The table below lists the minimum direct gaps of 9 crystals of space group Cm, calculated with PBEsol in GPAW. Structural relaxation was carried out separately, with r2SCAN, before the present calculations. The mean atomic mass is not a product of the calculations. It is fixed by the chemical formula.

```
crystal      minimum direct gap (eV)  mean atomic mass (u)
ZnCd3Te2Se2                    0.368                   102
MgCu2SiSe3S                    0.866                    56
AlIn3N4                        0.372                    53
Sc2Cd3SnO8                     1.167                    48
Mg5Zn3Se4S4                    1.784                    48
Ba2SrTi3O9                     2.379                    43
CaMg2CdO4                      1.865                    33
Zn2Al3InO8                     2.118                    32
ScZn2Al3O8                     2.792                    27
```

The minimum direct gap ranges from 0.368 eV for ZnCd3Te2Se2 to 2.792 eV for ScZn2Al3O8. A higher mean atomic mass generally goes together with a smaller minimum direct gap in this table. MgCu2SiSe3S and AlIn3N4 run against this tendency. MgCu2SiSe3S has the higher mean atomic mass of the two (56 u against 53 u), yet its minimum direct gap is larger (0.866 eV against 0.372 eV).